## Table of calculated Drude plasma energy, electron mean free path at 300 K, volume per atom and density: crystals that contain tantalum

The following table gives the Drude plasma energy, electron mean free path at 300 K, volume per atom and density of 12 crystals that contain tantalum, as calculated in the unnamed code with PBEsol.

| crystal | structure | Drude plasma energy (eV) | electron mean free path at 300 K (nm) | volume per atom (Å³) | density (g/cm³) |
|---|---|---|---|---|---|
| TaW2 | CdI2 type | 7.396 | 23.6 | 16.205 | 18.7 |
| Ta2RuW | Heusler | 3.994 | 30.8 | 15.950 | 16.8 |
| Ta2C | Pnnm | 3.384 | 11.0 | 13.565 | 15.3 |
| Ta3CN2 | Amm2 | 3.740 | 9.2 | 11.456 | 14.1 |
| Ta3NbN2 | P3m1 | 5.969 | 7.1 | 13.263 | 13.9 |
| TaNb2W | F-43m | 8.630 | 5.8 | 16.965 | 13.5 |
| TaNbCN | R3m | 7.064 | 4.2 | 10.832 | 11.5 |
| TaNbGe | P3m1 | 4.755 | 6.1 | 17.748 | 10.8 |
| TiTaC2 | R-3m | 6.199 | 7.1 | 10.443 | 10.1 |
| TaBe2 | cubic Laves | 3.212 | 4.7 | 11.298 | 9.7 |
| ZrTaSi | Ima2 | 3.959 | 5.8 | 17.181 | 9.7 |
| Ti2TaC3 | Immm | 5.574 | 8.1 | 10.271 | 8.4 |

Of the crystals in the table, TaNb2W has the highest Drude plasma energy, at 8.630 eV, and TaBe2 has the lowest, at 3.212 eV. Knowing the Drude plasma energy of a crystal in this table says little about its density. Of the crystals in the table, 4 contain niobium. Their mean Drude plasma energy is 6.604 eV, while the remaining crystals average 4.682 eV.